This table covers 8 point defects in crystals that contain lead. For each one it gives the maximum atomic spin moment and defect formation energy. We calculated these with PBE, using GPAW.

```
crystal     crystal structure                                            defect  max. spin moment of an atom (μB)  defect formation energy (eV)
TiPbSO2                  P4mm               Ti-on-Pb antisite, cell of 30 atoms                               0.5                         -2.12
PbClF                  P4/nmm                       F vacancy, cell of 23 atoms                               0.1                          4.77
BaPbS2O8               Pmc2_1         S vacancy (site 2 of 2), cell of 23 atoms                               0.6                          8.39
TiPbSb2                   R3m               Ti-on-Pb antisite, cell of 28 atoms                               0.5                          0.48
BaSn2PbF8                   –  F vacancy (site 4 of 4), sheet, cell of 23 atoms                               0.2                          5.01
Mg2PbS3O12             P6_3/m                  H interstitial, cell of 37 atoms                               0.3                          2.57
PbS                 rock salt                S-on-Pb antisite, cell of 32 atoms                               0.5                          1.79
PbSe                rock salt               Se-on-Pb antisite, cell of 32 atoms                               0.0                          3.77
```

The S vacancy in BaPbS2O8 has the largest maximum atomic spin moment in the table, at 0.6 μB. The Se-on-Pb antisite in PbSe has the smallest maximum atomic spin moment, at 0.0 μB. The defect formation energy does not tell us much about the maximum atomic spin moment in this table. There is no clear pattern. The defect energies are for neutral defects. Atoms are exchanged with the pure elements.